Table of maximum gap near the Fermi level and maximum atomic spin moment for point defects in crystals that contain sodium

Below are 9 point defects in crystals that contain sodium. For each, the maximum gap near the Fermi level and maximum atomic spin moment are given. The values come from PBE calculations in VASP. The atomic positions and cells were relaxed with PBEsol before this step.

| crystal | crystal structure | defect | max. gap near the Fermi level (eV) | max. spin moment of an atom (μB) |
|---|---|---|---|---|
| Na6ICl5 | Cmmm | Na vacancy (site 1 of 4), cell of 23 atoms | 4.498 | 0.21 |
| NaLi2H3 | P-3m1 | Ca-doped, cell of 54 atoms | 3.465 | 0.21 |
| Na3VO4 | I-42m | Mo-doped, cell of 32 atoms | 3.287 | 0.59 |
| NaLiTaNbO6 | R3 | Nb-on-Na antisite, cell of 40 atoms | 2.961 | 1.10 |
| K2Na3F5 | R-3m | H interstitial, cell of 31 atoms | 2.651 | 0.36 |
| NaLiNb2O6 | R3 | Hg-doped, cell of 40 atoms | 2.445 | 0.40 |
| BaNa4S2I2 | P4/mmm | 12.5% Te | 2.096 | 0.20 |
| Na3BiO4 | Cmmm | 25% N, −0.8% biaxial strain in the (001) plane | 1.553 | 0.52 |
| Na3SbO3 | I-43m | P-doped, cell of 28 atoms | 1.482 | 0.20 |

The Na vacancy in Na6ICl5 has the largest maximum gap near the Fermi level in the table, 4.498 eV. P-doped Na3SbO3 has the smallest maximum gap near the Fermi level, 1.482 eV. In this table the maximum atomic spin moment and the maximum gap near the Fermi level show no clear relation. Crystals that contain oxygen: 5 entries, mean maximum gap near the Fermi level 2.346 eV. All others: mean maximum gap near the Fermi level 3.178 eV.